I calculated the electron affinity, ionisation energy and minimum direct gap of 16 films that contain arsenic with PBEsol, running VASP, and set out the values in the table below.

```
crystal             crystal structure                     film  electron affinity (eV)  ionisation energy (eV)  minimum direct gap (eV)
Al2InAsP2(11-20)                 P3m1                    4.0 Å                   3.754                     5.7                    2.063
AlAs(11-20)                  wurtzite                    8.0 Å                   3.927                     5.5                    1.619
Al2In3As2P3(11-20)                R3m                    4.1 Å                   3.709                     5.5                    1.961
AlGa4AsP4(11-20)                  R3m                    7.8 Å                   4.257                     5.3                    1.501
Al3AsPN(11-20)                   P3m1                    7.3 Å                   4.063                     5.3                    1.250
Ga3AsP2(100)                     Imm2                    5.8 Å                   5.008                     5.3                    0.793
Ga5As3P2(11-20)                   R3m                    5.9 Å                   4.952                     5.2                    0.468
GaIn4As4P(100)                  I-4m2                    4.2 Å                   3.940                     5.1                    1.167
GaAlAs2(010)                   Pmc2_1                   13.8 Å                   3.925                     5.1                    1.175
GaIn4SbAs4(11-20)                 R3m                    4.3 Å                   3.680                     5.1                    1.592
ZnSiSbAs(11-20)                   R3m                    8.2 Å                   4.587                     4.9                    0.627
Ga5SbAs4(100)                    Imm2                    8.2 Å                   4.002                     4.9                    0.864
InAs(110)                 zinc blende                   10.8 Å                   4.223                     4.9                    0.638
Al2GaSb2As(010)                  Imm2                   19.1 Å                   4.326                     4.8                    0.615
Ga4InAs5(100)                     I-4                    4.6 Å                   4.256                     4.7                    0.487
MgSiAs2(11-20)                      –  10 Å, As at the surface                   4.313                     4.7                    0.416
```

- On the whole, crystals with a larger minimum direct gap have a smaller electron affinity, although there are exceptions.
- Consider AlGa4AsP4(11-20) and Ga5SbAs4(100). The minimum direct gap is 1.501 eV for AlGa4AsP4(11-20) and 0.864 eV for Ga5SbAs4(100), so AlGa4AsP4(11-20) has the larger minimum direct gap. Its electron affinity, however, is larger: 4.257 eV, as against 4.002 eV.
- Likewise, Ga3AsP2(100) has a larger minimum direct gap than Ga4InAs5(100), at 0.793 eV against 0.487 eV, while its electron affinity of 5.008 eV is nonetheless larger than the value of 4.256 eV for Ga4InAs5(100).
- No crystal in the table exceeds Ga3AsP2(100) in electron affinity (5.008 eV), and none falls below GaIn4SbAs4(11-20) (3.680 eV).
- The 6 crystals that contain indium have a mean electron affinity of 3.927 eV, the others one of 4.336 eV.